# Crystals of the CsCl type: mean nearest-neighbour distance and density

For 13 crystals of the CsCl type, the mean nearest-neighbour distance and density were calculated with PBE in ABINIT 10.8.3 and collected in the table below. Mean atomic masses were taken from the composition given by each formula and were not part of the calculated results. Slightly too low densities were expected, since PBE usually gives volumes slightly larger than measured ones.

\begin{tabular}{lrrr}
\hline
crystal & mean nearest-neighbour distance (Å) & mean atomic mass (u) & density (g/cm³) \\
\hline
CsH & 3.34 & 67.0 & 3.88 \\
AlCu & 2.59 & 45.3 & 5.62 \\
AlNi & 2.51 & 42.8 & 5.88 \\
YCu & 3.01 & 76.2 & 6.00 \\
BeNi & 2.26 & 33.9 & 6.31 \\
YRh & 2.97 & 95.9 & 7.87 \\
ZnCu & 2.57 & 64.5 & 8.24 \\
GaNi & 2.53 & 64.2 & 8.57 \\
VRu & 2.60 & 76.0 & 9.29 \\
NbRu & 2.75 & 97.0 & 10.08 \\
YAu & 3.12 & 142.9 & 10.15 \\
TaAl & 2.79 & 104.0 & 10.30 \\
TaRu & 2.75 & 141.0 & 14.64 \\
\hline
\end{tabular}

- Crystals with a larger mean nearest-neighbour distance tended to have a higher mean atomic mass as well.
- The tendency did not hold for CsH and TaRu. With a larger mean nearest-neighbour distance (3.34 Å against 2.75 Å), CsH nevertheless had the lower mean atomic mass of the two (67.0 u against 141.0 u).
- CsH showed the largest mean nearest-neighbour distance in the table (3.34 Å), while the smallest mean nearest-neighbour distance, 2.26 Å, was found for BeNi.